Below are the maximum shift of a host atom, density of states near the Fermi level, outward shift of the neighbours and defect formation energy of 6 point defects in crystals that contain gallium. Each value was computed with r2SCAN in the unnamed plane-wave code.

```
crystal,crystal structure,defect,max. shift of a host atom (Å),DOS within 0.4 eV of the Fermi level (states/eV per atom),mean outward shift of neighbours (Å),defect formation energy (eV)
AlGa5Ru6,Pmmm,"Al-on-Ga antisite (site 1 of 3), cell of 24 atoms",0.024,0.7,0.0,-0.80
Al2Ga4PN5,P3m1,"Al vacancy (next to 1 N), cell of 35 atoms",0.656,0.1,0.1,0.64
BaGa6Ir,P4/mmm,"Ga-on-Ir antisite, cell of 32 atoms",0.117,0.3,0.1,0.99
SrGa2Au2,P4/nmm,"Au vacancy (4-fold site), cell of 29 atoms",0.175,0.4,-0.1,1.13
AlGaBi2,P3m1,"Bi-on-Ga antisite, cell of 36 atoms",0.308,0.1,0.3,1.14
ScAl2GaP4,P4/mmm,"Ga-on-Sc antisite, +3% biaxial strain in the (001) plane, cell of 32 atoms",0.143,0.3,-0.1,3.39
```

The maximum shift of a host atom ranges from 0.024 Å for the Al-on-Ga antisite in AlGa5Ru6 to 0.656 Å for the Al vacancy in Al2Ga4PN5. As a rule, a higher density of states near the Fermi level goes with a smaller maximum shift of a host atom, though not in every case. The Au vacancy in SrGa2Au2 and the Ga-on-Ir antisite in BaGa6Ir run against this tendency. Although the density of states near the Fermi level of the Au vacancy in SrGa2Au2 is higher, 0.4 states/eV per atom as against 0.3 states/eV per atom, its maximum shift of a host atom (0.175 Å) is larger than that of the Ga-on-Ir antisite in BaGa6Ir (0.117 Å). Here the defects are neutral. In computing their energies, atoms are taken from or returned to the pure elements.